For 10 crystals of space group R-3m, the table gives the maximum zone-centre phonon frequency without LO shift, elastic constant C33 and elastic constant C11 that SevenNet-l3i5 calculations in SevenNet yield. Some of these crystals exist only on paper, and calculations like these cannot show whether all of them can be made.

| crystal | max. phonon at Γ, no LO shift (cm⁻¹) | C33 (GPa) | C11 (GPa) |
|---|---|---|---|
| HfTi4N5 | 562.47 | 444 | 441.3 |
| Ta4CrC5 | 631.47 | 408 | 481.9 |
| NbCrN2 | 597.71 | 261 | 319.1 |
| Mn2Ni4AuSi | 332.16 | 240 | 224.6 |
| CaPbF4 | 308.84 | 114 | 98.6 |
| LuTeF | 418.23 | 111 | 94.3 |
| NaCu3O2 | 545.44 | 67 | 56.6 |
| Li4Zn2SnPb | 293.23 | 65 | 58.9 |
| AuHg2PtGe2 | 136.38 | 46 | 60.8 |
| SrAg4Bi2 | 113.09 | 41 | 49.5 |

When we move to crystals whose elastic constant C33 is higher, the elastic constant C11 mostly becomes higher too. NaCu3O2 runs against this tendency: its elastic constant C33 is higher than that of AuHg2PtGe2 (67 GPa against 46 GPa), yet its elastic constant C11 is lower (56.6 GPa against 60.8 GPa). The lowest elastic constant C33 belongs to SrAg4Bi2 (41 GPa), the highest elastic constant C33 to HfTi4N5 (444 GPa).